**Formation energy and maximum zone-centre phonon frequency without LO shift for a set of crystals of four elements**

For 12 crystals of four elements, we calculated the formation energy and maximum zone-centre phonon frequency without LO shift using PET-MAD-S 1.6 as implemented in UPET 0.3.1, and the results are collected here. Unlike the other columns, the mean atomic mass follows from the composition.

<table>
<tr><th>crystal</th><th>formation energy (eV/atom)</th><th>mean atomic mass (u)</th><th>max. phonon at Γ, no LO shift (cm⁻¹)</th></tr>
<tr><td>Sc2InBN4 (P2/m)</td><td>-1.04</td><td>33.95</td><td>1563.95</td></tr>
<tr><td>ZrTi2VC4 (C2/m)</td><td>-0.88</td><td>35.74</td><td>730.79</td></tr>
<tr><td>B3SbAsN (P3m1)</td><td>0.38</td><td>40.52</td><td>1176.89</td></tr>
<tr><td>Zr2As3S12N (Pm)</td><td>-0.46</td><td>44.77</td><td>678.89</td></tr>
<tr><td>ZrHfTi2N4 (Cm)</td><td>-1.94</td><td>52.68</td><td>595.67</td></tr>
<tr><td>Zn6Cd2SeS7 (Cm)</td><td>-0.93</td><td>57.53</td><td>334.28</td></tr>
<tr><td>Hf2Ti2SeS7 (Cm)</td><td>-1.64</td><td>63.01</td><td>362.43</td></tr>
<tr><td>KNa2SbBr6 (P4/m)</td><td>-1.34</td><td>68.63</td><td>281.35</td></tr>
<tr><td>Zn10TeSe8S (Cm)</td><td>-0.85</td><td>72.26</td><td>289.28</td></tr>
<tr><td>Ga4In2As5P (Pm)</td><td>-0.41</td><td>76.18</td><td>342.46</td></tr>
<tr><td>In5Sb3PN (R3m)</td><td>-0.01</td><td>98.44</td><td>517.85</td></tr>
<tr><td>SrPd2BiAs (I4mm)</td><td>-0.70</td><td>116.87</td><td>183.66</td></tr>
</table>

The maximum zone-centre phonon frequency without LO shift ranges from 183.66 cm⁻¹ for SrPd2BiAs to 1563.95 cm⁻¹ for Sc2InBN4. The maximum zone-centre phonon frequency without LO shift and the mean atomic mass broadly move in opposite directions: where the maximum zone-centre phonon frequency without LO shift is higher, the mean atomic mass is mostly lower. Compare In5Sb3PN and Zn6Cd2SeS7: the maximum zone-centre phonon frequency without LO shift is higher for In5Sb3PN (517.85 cm⁻¹ against 334.28 cm⁻¹), while the mean atomic mass of In5Sb3PN is higher (98.44 u against 57.53 u). For the 5 crystals that contain nitrogen, the maximum zone-centre phonon frequency without LO shift averages 906.65 cm⁻¹. The other crystals average 360.61 cm⁻¹.